Computed gap between filled and empty levels and maximum atomic spin moment of point defects in crystals that contain indium

This table holds the gap between filled and empty levels and maximum atomic spin moment that I calculated for 9 point defects in crystals that contain indium. The calculations were done with HSEsol in the unnamed code. I took the crystal structures from a previous relaxation with PBEsol.

```
crystal    crystal structure                                                                defect  gap between filled and empty levels (eV)  max. spin moment of an atom (μB)
BaInBO3F2              P-62c                                            Zn-doped, cell of 48 atoms                                      0.00                              0.21
LaIn2N3                P-3m1                                          La vacancy, cell of 23 atoms                                      0.00                              0.40
InTe                       –                                     Hg-doped, sheet, cell of 36 atoms                                      0.27                              0.07
YAlGaInO6                 R3                                            Sn-doped, cell of 40 atoms                                      0.65                              0.17
ScInN2                  P3m1  In vacancy, −2% biaxial strain in the (0001) plane, cell of 35 atoms                                      0.67                              0.64
InCuSe2                I-42d                                                                25% Ti                                      0.72                              0.80
YAlIn2O6                  R3                                                                25% Ce                                      0.80                              0.91
ScInCdO4                 R3m                            middle pair of N dopants, cell of 28 atoms                                      1.81                              0.62
Sc2AlInO6                 R3                                            Er-doped, cell of 40 atoms                                      5.34                              2.96
```

I separated the 3 crystals that contain scandium from the rest. Their mean gap between filled and empty levels is 2.61 eV, that of the rest 0.41 eV. In most cases I see a larger gap between filled and empty levels go along with a larger maximum atomic spin moment. The La vacancy in LaIn2N3 and Sn-doped YAlGaInO6 are an exception. The La vacancy in LaIn2N3 has the larger maximum atomic spin moment (0.40 μB against 0.17 μB). Yet its gap between filled and empty levels is smaller, at 0.00 eV against 0.65 eV. Likewise, InCuSe2 with 25% Ti does not follow the tendency when compared with ScInCdO4 (middle pair of N dopants). With 0.80 μB it has the larger maximum atomic spin moment (against 0.62 μB for ScInCdO4 (middle pair of N dopants)), while its gap between filled and empty levels is smaller than that of ScInCdO4 (middle pair of N dopants), at 0.72 eV versus 1.81 eV.